**Table: minimum optical phonon frequency, Poisson's ratio and shear modulus for crystals of space group C222**

Here we have 6 crystals of space group C222. For each one the table gives the minimum optical phonon frequency, Poisson's ratio and shear modulus. These are calculated values, from PET-OMat-S runs in UPET 0.3.1.

| crystal | min. optical phonon at Γ (cm⁻¹) | Poisson's ratio | shear modulus (GPa) |
|---|---|---|---|
| HfVMo2O8 | 117.8 | 0.41 | 31 |
| Hf3WO8 | 106.8 | 0.40 | 41 |
| Si11Sn | 21.8 | 0.35 | 29 |
| Hf3VSi8 | 118.8 | 0.23 | 95 |
| Hf3TaSi8 | 115.5 | 0.22 | 100 |
| Hf3NbSi8 | 115.2 | 0.22 | 100 |

A rough rule holds in this set. A higher shear modulus tends to come with a lower Poisson's ratio. Treat it as a tendency only. Not every pair follows the trend. For HfVMo2O8 the shear modulus is 31 GPa and the Poisson's ratio is 0.41. For Si11Sn they are 29 GPa and 0.35. So HfVMo2O8 has the higher shear modulus, but its Poisson's ratio is higher.